Here you'll find 11 sheets that contain germanium. For each, the ionisation energy, band gap and electron affinity were calculated with r2SCAN+rVV10 in VASP 6.6.1. For the structures, we relied on a prior relaxation with PBE+D3(BJ).

```
crystal,form,ionisation energy (eV),band gap (eV),electron affinity (eV)
CrGeTe3,single layer,5.043,0.5,4.5
GeP,2 layers,5.097,0.9,4.2
SiGe2P3,2 layers,5.192,1.1,4.1
GeAsSe,2 layers,5.871,2.0,3.9
GeS2,4 layers,5.912,1.5,4.4
GeSnSe4,single layer,6.047,0.4,5.6
CdGeI4,3 layers,6.052,2.2,3.9
GeSn2Se6,single layer,6.108,0.6,5.5
GeSn3Se8,single layer,6.182,0.6,5.5
NaGeI3,2 layers,6.185,2.9,3.3
GeSnS4,single layer,6.800,1.2,5.6
```

The electron affinity and the band gap mostly move in opposite directions, so a larger electron affinity usually means a smaller band gap. GeSnS4 and CrGeTe3 go against the trend. With 5.6 eV against 4.5 eV, GeSnS4 has the larger electron affinity, yet its band gap of 1.2 eV is larger than the 0.5 eV of CrGeTe3. GeS2 breaks the pattern too when set against SiGe2P3. Its electron affinity is larger (4.4 eV compared with 4.1 eV), but the band gap of GeS2 (1.5 eV) is larger than that of SiGe2P3 (1.1 eV). The 4 crystals that contain tin have a mean electron affinity of 5.5 eV, the others one of 4.0 eV.